# Results for fluorine interstitials: maximum atomic spin moment and maximum gap near the Fermi level

All values in the table come from r2SCAN calculations in the unnamed code, and they cover the maximum atomic spin moment and maximum gap near the Fermi level of 7 fluorine interstitials. These calculations start from structures that had already been relaxed with PBE.

| crystal | crystal structure | defect | max. spin moment of an atom (μB) | max. gap near the Fermi level (eV) |
|---|---|---|---|---|
| RbNaH2O2 | Pm | F interstitial, +1% biaxial strain in the (001) plane, cell of 37 atoms | 0.064 | 3.4 |
| TiSn3O8 | C222 | F interstitial, cell of 37 atoms | 0.658 | 1.6 |
| GeO2 | P4_2/mnm | F interstitial, cell of 25 atoms | 0.624 | 1.9 |
| Si2GeO6 | C2 | F interstitial, cell of 37 atoms | 0.500 | 4.3 |
| Ca3PbF8 | P4/mmm | F interstitial, cell of 25 atoms | 0.185 | 4.8 |
| MgZn3O4 | Pm-3m | F interstitial, cell of 33 atoms | 0.478 | 1.3 |
| ZrZnF6 | Fm-3m | F interstitial, cell of 33 atoms | 0.513 | 5.9 |

As far as this table goes, knowing the maximum gap near the Fermi level tells you little about the maximum atomic spin moment.